Listed are 14 sulfur-doped crystals with their gap between filled and empty levels and distance to the site's neighbours, all calculated with PBEsol as implemented in the unnamed code.

| crystal | crystal structure | defect | gap between filled and empty levels (eV) | mean distance to neighbours (Å) |
|---|---|---|---|---|
| Ac2BrClO2 | P4mm | S-doped, cell of 24 atoms | 0.127 | 3.59 |
| GaCuO2 | Pna2_1 | S-doped, cell of 32 atoms | 0.143 | 2.19 |
| Mg2GeO4 | spinel | S-doped, cell of 56 atoms | 2.108 | 2.10 |
| BaGeB2O6 | R-3 | S-doped, cell of 40 atoms | 3.436 | 1.82 |
| MgSnAsP | I2_12_12_1 | S-doped, cell of 32 atoms | 0.000 | 2.58 |
| Sc5InN6 | C2/m | S-doped, cell of 24 atoms | 0.000 | 2.43 |
| Si | Cmcm | S-doped, cell of 60 atoms | 0.000 | 2.43 |
| NiO | R-3m | S-doped, cell of 28 atoms | 0.450 | 2.17 |
| Ca3SiO | Imma | S-doped, cell of 30 atoms | 0.226 | 2.57 |
| Ga3SbAs2 | P3m1 | S-doped, cell of 24 atoms | 0.000 | 2.48 |
| ZnAl2O4 | spinel | S-doped, cell of 28 atoms | 2.849 | 2.22 |
| YAlAsP | Pmm2 | S-doped, cell of 32 atoms | 0.000 | 2.58 |
| Sc2Ge2O7 | C2/m | S-doped, cell of 33 atoms | 3.456 | 2.13 |
| Al7GaP8 | Pm | S-doped, cell of 32 atoms | 0.000 | 2.42 |

The distance to the site's neighbours tends to run against the gap between filled and empty levels: a larger gap between filled and empty levels usually comes with a smaller distance to the site's neighbours. S-doped Ca3SiO and S-doped Al7GaP8 go against this tendency: S-doped Ca3SiO has the larger gap between filled and empty levels (0.226 eV against 0.000 eV), yet its distance to the site's neighbours is larger (2.57 Å against 2.42 Å).

Another counterexample comes from S-doped Ac2BrClO2, whose gap between filled and empty levels (0.127 eV) is larger than that of S-doped Sc5InN6 (0.000 eV). Its distance to the site's neighbours, however, is larger, at 3.59 Å versus 2.43 Å for S-doped Sc5InN6. The 3 crystals that contain germanium have a mean gap between filled and empty levels of 3.000 eV, the others one of 0.345 eV.